# Calculated surface energy and density of states near the Fermi level of films that contain copper

This table summarises the surface energy and density of states near the Fermi level of 13 films that contain copper. Each value comes from an LDA calculation run in CP2K.

\begin{tabular}{lrrrr}
\hline
crystal & crystal structure & film & surface energy (J/m²) & DOS within 0.2 eV of the Fermi level (states/eV per atom) \\
\hline
CuS2(001) & Pa-3 & 8.6 Å & 0.48 & 0.6 \\
Cu2Sn3(0001) & P6\_3/mmc & 12.6 Å & 0.80 & 0.5 \\
Cu2AgSn(11-20) & P-6m2 & 4.1 Å & 1.07 & 0.4 \\
TiCu2(001) & Cmcm & 8.7 Å & 1.99 & 0.7 \\
CuSe2(100) & Pnnm & 9.9 Å & 0.66 & 0.6 \\
Al2CoCu(110) & P4/mmm & 6.0 Å & 1.88 & 0.6 \\
TiAl2Cu(100) & Pmn2\_1 & 6.2 Å & 1.85 & 0.6 \\
ZrCuSiAs(100) & P4/nmm & 7.3 Å & 1.94 & 0.5 \\
TiCu(001) & P4/nmm & 17.5 Å & 2.90 & 0.9 \\
Cu2GeSe3(010) & Imm2 & 5.8 Å & 0.50 & 0.2 \\
NiCuSb2(10-10) & P-3m1 & 3.5 Å & 0.80 & 0.5 \\
NiCu(11-20) & R-3m & 7.4 Å & 2.65 & 1.2 \\
Ni2Cu3(001) & C2/m & 7.9 Å & 3.00 & 1.1 \\
\hline
\end{tabular}

On the whole, the surface energy tends to rise with the density of states near the Fermi level. For CuS2(001) and Cu2AgSn(11-20) the pattern is reversed: CuS2(001) has the higher density of states near the Fermi level (0.6 states/eV per atom vs 0.4 states/eV per atom) but the lower surface energy (0.48 J/m² vs 1.07 J/m²). For the 3 entries that contain titanium, the mean surface energy comes to 2.25 J/m². For all other entries it is 1.38 J/m².